Consider 8 films with (0001) faces. For each of them, surface energy and mean nearest-neighbour distance were calculated with PET-MAD-S 1.6, using UPET, and the results are collected in the table.

```
crystal       crystal structure    film  surface energy (J/m²)  mean nearest-neighbour distance (Å)
Fe(0001)                    hcp   5.8 Å                  3.281                               2.3318
Rh(0001)                    hcp  11.0 Å                  2.342                               2.6552
Zr(0001)                 P6/mmm   8.3 Å                  2.249                               2.9673
RhRu2(0001)           CdI2 type  13.2 Å                  2.864                               2.6196
ZnPd3(0001)            P6_3/mmc   9.0 Å                  1.425                               2.6747
Na3Bi(0001)            P6_3/mmc   8.4 Å                  0.366                               3.2736
Te(0001)                 P3_121  17.9 Å                  0.501                               2.7739
TaSiGe(0001)             P3_212  11.1 Å                  1.970                               2.5990
```

Reading down the column, Fe(0001) has the highest surface energy, 3.281 J/m², and Na3Bi(0001) the lowest, 0.366 J/m². Next, set surface energy against mean nearest-neighbour distance. On the whole, the crystals with a higher surface energy are those with a smaller mean nearest-neighbour distance. Compare Rh(0001) with TaSiGe(0001). With 2.342 J/m² against 1.970 J/m², Rh(0001) has the higher surface energy, and still its mean nearest-neighbour distance is larger: 2.6552 Å against 2.5990 Å.